Using SIESTA at the WC level, the ionisation energy and electron affinity were worked out for 12 films with (010) faces, as the table shows. Before these calculations, the crystal structures had been relaxed with r2SCAN.

```
crystal,crystal structure,film,ionisation energy (eV),electron affinity (eV)
In3SbAsP(010),Cm,8.9 Å,4.81,3.74
Sc2Ge2Te4Se(010),Cm,11.5 Å,4.90,3.81
Ge2TeSe(010),Cm,8.1 Å,4.92,4.06
Li2TiO3(010),C2/c,8.6 Å,6.31,4.15
Ge2Sb2Te5(010),Cm,12.0 Å,4.55,4.01
ZnSnAsP(010),Cc,4.1 Å,5.20,4.15
MgZnO2(010),Pmc2_1,11.2 Å,5.03,3.16
Al3GaIn2As3P3(010),Cm,6.1 Å,5.16,4.61
LiCoF4(010),P2_1/c,9.6 Å,7.56,7.54
Sn2Te5(010),C2/m,8.6 Å,4.71,4.03
Na5LiC6(010),Imm2,12.1 Å,4.48,1.03
AlGaInAs3(010),Imm2,6.2 Å,5.00,4.70
```

The largest electron affinity belonged to LiCoF4(010) (7.54 eV), the smallest to Na5LiC6(010) (1.03 eV). The electron affinity and the ionisation energy tended to go up together in this table. The tendency did not hold for Sn2Te5(010) and MgZnO2(010). Although Sn2Te5(010) had the larger electron affinity, 4.03 eV against 3.16 eV, its ionisation energy was lower (4.71 eV against 5.03 eV).